Mean nearest-neighbour distance, effective hole mass and effective electron mass computed for a set of sheets that contain molybdenum

Computed values of the mean nearest-neighbour distance, effective hole mass and effective electron mass are given for 6 sheets that contain molybdenum. We used r2SCAN+rVV10 within the unnamed code.

\begin{tabular}{lrrrr}
\hline
crystal & form & mean nearest-neighbour distance (Å) & hole mass (mₑ) & electron mass (mₑ) \\
\hline
WMoTe4 & 2 layers & 2.7201 & 0.5 & 0.414 \\
MoTe2 & single layer & 2.7192 & 0.6 & 0.519 \\
MoTe4Br & single layer & 2.7577 & 0.7 & 0.466 \\
WMoO6 & 3 layers & 1.7674 & 1.2 & 0.558 \\
MoO3 & single layer & 1.7539 & 1.2 & 0.659 \\
V2MoO8 & 2 layers & 1.7116 & 6.9 & 1.076 \\
\hline
\end{tabular}

We observe an inverse trend between the effective electron mass and the mean nearest-neighbour distance. Exceptions may occur. MoTe4Br and WMoTe4 run against this trend. MoTe4Br has the larger effective electron mass (0.466 mₑ against 0.414 mₑ). Yet its mean nearest-neighbour distance is larger (2.7577 Å against 2.7201 Å). At 2.7577 Å, MoTe4Br shows the largest mean nearest-neighbour distance of the set. V2MoO8 shows the smallest, with 1.7116 Å.